Listed below are 11 crystals of three elements together with their formation energy and bulk modulus, each obtained from a PET-OMAD-S calculation in UPET 0.3.1.

| crystal | structure | formation energy (eV/atom) | bulk modulus (GPa) |
|---|---|---|---|
| SiSn3C4 | P-43m | 0.57 | 147.62 |
| GaIn4P5 | I-4m2 | −0.23 | 67.61 |
| MoSiAs | P4/nmm | −0.37 | 161.13 |
| K4ZnP2 | R-3m | −0.38 | 17.67 |
| Al8As7P | Pm | −0.45 | 69.24 |
| Li2InPd | F-43m | −0.49 | 65.07 |
| Hf3Sn3N8 | P-6 | −0.68 | 117.08 |
| ScAlAu2 | Heusler | −0.73 | 118.44 |
| NaLiSe | P4/nmm | −1.17 | 31.38 |
| Na3LiI4 | P-43m | −1.30 | 10.94 |
| ZrTiN | Pmn2_1 | −1.42 | 180.56 |

At 0.57 eV/atom, the formation energy of SiSn3C4 exceeds that of every other entry, and at −1.42 eV/atom, the formation energy of ZrTiN is below all the rest. There is no evident trend linking the bulk modulus to the formation energy across these entries. Averaged over the 3 crystals that contain lithium, the formation energy is −0.99 eV/atom. For the remaining crystals the average is −0.46 eV/atom.